Exercise: comparing Fermi velocity and density of states near the Fermi level across crystals that contain fluorine

Here are 11 crystals that contain fluorine together with their Fermi velocity and density of states near the Fermi level. These values are calculated, not measured: the method is PBE, and the program is CP2K. Unlike the other columns, the mean atomic mass was not calculated with the method above but worked out from the formula.

```
crystal     structure  mean Fermi velocity (×10⁵ m/s)  DOS within 0.2 eV of the Fermi level (states/eV per atom)  mean atomic mass (u)
CuClF    half-Heusler                             0.8                                                      1.407                    39
Cr2HF           P-4m2                             1.7                                                      1.025                    31
VNiF              R3m                             2.6                                                      0.972                    43
V2HF            P-4m2                             2.2                                                      0.741                    30
Ta2F             Fmmm                             4.6                                                      0.667                   127
Nb2F             Fmmm                             4.9                                                      0.621                    68
NbTeF2         P4/mmm                             4.4                                                      0.605                    65
Ti2HF           P-4m2                             2.1                                                      0.527                    29
NbOF2          P4/mmm                             4.1                                                      0.497                    37
Zr2HF           P-4m2                             3.4                                                      0.488                    51
Mn2HF           P-4m2                             3.9                                                      0.295                    32
```

If we sort by Fermi velocity, Nb2F comes out on top with 4.9 ×10⁵ m/s and CuClF ends up last with 0.8 ×10⁵ m/s. As a rule, Fermi velocity and mean atomic mass move together in this table. A higher Fermi velocity tends to come with a higher mean atomic mass, though not in every case. A departure from this is found for V2HF and CuClF. Although the Fermi velocity of V2HF is higher (2.2 ×10⁵ m/s versus 0.8 ×10⁵ m/s), its mean atomic mass is lower (30 u versus 39 u).